Poisson's ratio and shear modulus of crystals that contain boron

Below are 16 crystals that contain boron. For each, Poisson's ratio and shear modulus were calculated with PBEsol, using the unnamed plane-wave code.

```
crystal,Poisson's ratio,shear modulus (GPa)
B3As2N (Cmc2_1),0.15,169.8
ZrNbB4 (P6/mmm),0.17,235.9
B3Sb2As (P3m1),0.17,97.3
GaBP2 (R3m),0.21,80.4
Lu2AlGaB8 (Amm2),0.21,129.6
GaBP2 (P3m1),0.23,73.3
Ga7BP8 (Pm),0.24,58.3
LuGaB4 (Cmmm),0.24,107.3
WB (I4_1/amd),0.25,218.2
TaBO4 (I4_1/amd),0.26,164.9
BSbO4 (I4_1/amd),0.26,123.9
ScAlInBP4 (Cm),0.30,35.1
GaCu2BS4 (I-42m),0.31,46.8
ThYNi4B4C2 (Cmmm),0.34,75.3
NaMgBO3 (C2/c),0.35,33.7
AgBS2 (I-42d),0.39,24.7
```

The Poisson's ratio is highest for AgBS2 (0.39) and lowest for B3As2N (0.15). Crystals with a higher shear modulus mostly have a lower Poisson's ratio. Compare WB and B3Sb2As. For WB, the shear modulus is 218.2 GPa, for B3Sb2As it is 97.3 GPa. So the shear modulus of WB is higher. But the Poisson's ratio of WB, 0.25, is higher than that of B3Sb2As, 0.17. TaBO4 and GaBP2 (R3m) likewise do not follow the tendency. For TaBO4, the shear modulus is 164.9 GPa. For GaBP2 (R3m), it is 80.4 GPa. The Poisson's ratio is 0.26 for TaBO4 and 0.21 for GaBP2 (R3m). So TaBO4 has the higher shear modulus, but its Poisson's ratio is higher.